The volume per atom and bulk modulus in this table were calculated for 8 crystals of space group P-6m2 with PBEsol. The calculations were run in VASP 6.6.1.

| crystal | volume per atom (Å³) | bulk modulus (GPa) |
|---|---|---|
| AlGaIn2S6 | 20.65 | 82.81 |
| OsRe7 | 14.46 | 407.89 |
| Al3Ru3W2 | 14.29 | 233.23 |
| Mg7Cd | 21.86 | 40.55 |
| VWN2 | 9.28 | 376.70 |
| CrMoCN | 8.99 | 373.04 |
| Al3Cd | 17.62 | 75.08 |
| Ca2BrCl3 | 34.27 | 26.62 |

In general, the bulk modulus tends to be lower where the volume per atom is larger, though not in every case. Not every pair follows the pattern. For OsRe7 and CrMoCN, the volumes per atom are 14.46 Å³ and 8.99 Å³, so OsRe7 has the larger volume per atom, yet the bulk moduli are 407.89 GPa and 373.04 GPa, and the bulk modulus of OsRe7 is the higher one.